### Computed minimum direct gaps for crystals of space group I-4m2 that contain arsenic

For 7 crystals of space group I-4m2 that contain arsenic, the minimum direct gaps were computed with r2SCAN in VASP 6.6.1, and the results appear in the table. The structures used here had first been relaxed with PBEsol. Unlike the other columns, the mean atomic mass required no calculation beyond the formula.

```
crystal	mean atomic mass (u)	minimum direct gap (eV)
AlIn2Sb2As	96	0.515
AlIn4As5	86	0.525
Ga7SbAs6	76	0.651
Al7SbAs6	54	1.466
Al2GaAs3	58	1.712
AlGa2As2P	58	1.825
Al3As2P	44	2.180
```

The minimum direct gap ranged from 0.515 eV for AlIn2Sb2As to 2.180 eV for Al3As2P. Crystals with a higher mean atomic mass mostly had a smaller minimum direct gap.

One exception was AlGa2As2P compared with Al7SbAs6. Its mean atomic mass was higher, at 58 u versus 54 u, but its minimum direct gap, at 1.825 eV, was larger than the 1.466 eV of Al7SbAs6. Averaged over the 3 crystals that contain antimony, the minimum direct gap came to 0.877 eV. For the others it was 1.560 eV.